Defect formation energy, outward shift of the neighbours and maximum shift of a host atom in point defects in crystals that contain indium

None of the numbers in this table were measured. They are the defect formation energy, outward shift of the neighbours and maximum shift of a host atom of 9 point defects in crystals that contain indium, computed with MACE-MPA-0+D3(BJ) in MACE.

| crystal | crystal structure | defect | defect formation energy (eV) | mean outward shift of neighbours (Å) | max. shift of a host atom (Å) |
|---|---|---|---|---|---|
| In5Sb2As3 | R3m | As-on-Sb antisite (site 1 of 2), cell of 30 atoms | -0.4 | -0.132 | 0.1 |
| Ga3In4As7 | R3m | As vacancy (site 4 of 7), cell of 41 atoms | 2.3 | -0.450 | 1.1 |
| Li2AlInS4 | I-4 | In-on-Al antisite, cell of 32 atoms | 1.5 | 0.198 | 0.2 |
| InCuSe2 | I-42d | Cu-on-In antisite, cell of 32 atoms | 1.1 | -0.197 | 0.2 |
| GaInSbAs | R3m | Ga-on-In antisite, cell of 28 atoms | -0.1 | -0.133 | 0.1 |
| Al3Ga2InAs6 | Pm | As vacancy (site 5 of 6), cell of 23 atoms | 2.0 | -0.413 | 0.6 |
| AlInAs2 | P-4m2 | As vacancy, +2.4% biaxial strain in the (001) plane, cell of 31 atoms | 2.5 | -0.438 | 0.7 |
| InSbTe2Se | R3m | Sb vacancy (site 1 of 2), cell of 29 atoms | 1.4 | -0.012 | 0.3 |
| AlInSbP | Pmm2 | P-on-In antisite, cell of 32 atoms | 1.5 | -0.204 | 0.2 |

There is a general tendency in the table for a higher defect formation energy to go along with a larger maximum shift of a host atom. The tendency does not hold everywhere. Compared with the Sb vacancy in InSbTe2Se, the In-on-Al antisite in Li2AlInS4 has a higher defect formation energy (1.5 eV against 1.4 eV) but a smaller maximum shift of a host atom (0.2 Å against 0.3 Å).

The 4 crystals that contain antimony have a mean defect formation energy of 0.6 eV, while the rest average 1.9 eV. Of all the crystals in the table, the As vacancy in AlInAs2 has the highest defect formation energy, at 2.5 eV, and the As-on-Sb antisite in In5Sb2As3 has the lowest, at -0.4 eV.